The values below were calculated, not measured. They cover elastic constant C12, mean nearest-neighbour distance and longitudinal speed of sound for 11 crystals of space group I4/mmm and were obtained with PET-OMAD-S in UPET.

| crystal | C12 (GPa) | mean nearest-neighbour distance (Å) | longitudinal speed of sound (km/s) |
|---|---|---|---|
| Ti2MoCN2 | 238 | 2.106 | 8.401 |
| Y2InN3 | 73 | 2.350 | 6.644 |
| BaFe2P2 | 61 | 2.403 | 5.011 |
| SrRu2P2 | 89 | 2.498 | 4.972 |
| CaPd2Si2 | 58 | 2.559 | 5.224 |
| Ca4Sb2O | 30 | 2.656 | 4.892 |
| TaSi2 | 143 | 2.670 | 5.866 |
| NbAl3 | 105 | 2.703 | 7.037 |
| AgAuSn | 91 | 2.777 | 3.178 |
| Ta8W | 167 | 2.794 | 3.598 |
| Nb8In | 136 | 2.805 | 4.471 |

On the whole, a higher longitudinal speed of sound went with a smaller mean nearest-neighbour distance in this table. Against this tendency, NbAl3 had a higher longitudinal speed of sound than BaFe2P2 (7.037 km/s and 5.011 km/s) but a larger mean nearest-neighbour distance (2.703 Å and 2.403 Å). At the top of the range in mean nearest-neighbour distance stood Nb8In with 2.805 Å, and at the bottom Ti2MoCN2 with 2.106 Å.